We calculated the band gaps on the k-point mesh of 10 crystals of space group C2/c that contain oxygen with PBE+U, using VASP, and collected the results in this table. Gaps under 0.1 eV are given as zero. The mean atomic mass column comes straight from the chemical formula, not from the calculations. Keep in mind that these results say nothing about whether each crystal can be made. Some are known only from calculations.

| crystal | gap on the k-point mesh (eV) | mean atomic mass (u) |
|---|---|---|
| Cs3VGe2O7 | 2.13 | 54.4 |
| Ta2VCo2O8 | 1.30 | 50.7 |
| YMnWO6 | 1.57 | 47.1 |
| Ba2TiVO6 | 1.37 | 46.9 |
| Rb3Cr2O2F7 | 1.12 | 37.5 |
| MnSe2O5 | 2.76 | 36.6 |
| VCuGe2O6 | 0.41 | 35.6 |
| BaAl2Fe2O7 | 2.99 | 34.6 |
| K3Cr2O2F7 | 1.12 | 27.6 |
| Li6MnNi2O6 | 2.35 | 20.7 |

At 2.99 eV, the band gap on the k-point mesh of BaAl2Fe2O7 is the largest band gap on the k-point mesh here. The smallest band gap on the k-point mesh is that of VCuGe2O6, at 0.41 eV. Knowing the band gap on the k-point mesh of a crystal here doesn't tell you much about its mean atomic mass. For the 3 crystals that contain manganese, the mean band gap on the k-point mesh comes to 2.23 eV. The remaining crystals average 1.49 eV.